## Table of band gap, transverse speed of sound, Young's modulus and Poisson's ratio for crystals of four elements

The following entries cover 8 crystals of four elements. Their band gap, transverse speed of sound, Young's modulus and Poisson's ratio are calculated values, obtained with PBE in the unnamed plane-wave code.

```json
[
  {"crystal": "Hf2SiGeO8 (I-4)", "band gap (eV)": 4.396, "transverse speed of sound (km/s)": 3.439, "Young's modulus (GPa)": 244, "Poisson's ratio": 0.31},
  {"crystal": "Mg2TiSiO6 (R3)", "band gap (eV)": 3.398, "transverse speed of sound (km/s)": 5.032, "Young's modulus (GPa)": 241, "Poisson's ratio": 0.27},
  {"crystal": "BaSrHf2O6 (Cmmm)", "band gap (eV)": 3.632, "transverse speed of sound (km/s)": 3.497, "Young's modulus (GPa)": 235, "Poisson's ratio": 0.24},
  {"crystal": "Sr2HfTiO6 (Amm2)", "band gap (eV)": 2.897, "transverse speed of sound (km/s)": 3.402, "Young's modulus (GPa)": 180, "Poisson's ratio": 0.27},
  {"crystal": "TiSnP2N6 (Imm2)", "band gap (eV)": 0.811, "transverse speed of sound (km/s)": 3.851, "Young's modulus (GPa)": 152, "Poisson's ratio": 0.34},
  {"crystal": "InBAsP (P-4m2)", "band gap (eV)": 0.000, "transverse speed of sound (km/s)": 2.845, "Young's modulus (GPa)": 104, "Poisson's ratio": 0.29},
  {"crystal": "In2CuAg4Pd (Pmm2)", "band gap (eV)": 0.000, "transverse speed of sound (km/s)": 1.513, "Young's modulus (GPa)": 62, "Poisson's ratio": 0.39},
  {"crystal": "Li4Ag4SO3 (Imm2)", "band gap (eV)": 1.127, "transverse speed of sound (km/s)": 1.533, "Young's modulus (GPa)": 31, "Poisson's ratio": 0.40}
]
```

The 5 crystals that contain oxygen have a mean band gap of 3.090 eV, against 0.270 eV for the others. Crystals with a larger band gap tend to have a higher Young's modulus as well, although the relation is not strict. The tendency does not hold for Li4Ag4SO3 and InBAsP. With a band gap of 1.127 eV, Li4Ag4SO3 exceeds InBAsP (0.000 eV), while its Young's modulus of 31 GPa is lower than the 104 GPa of InBAsP.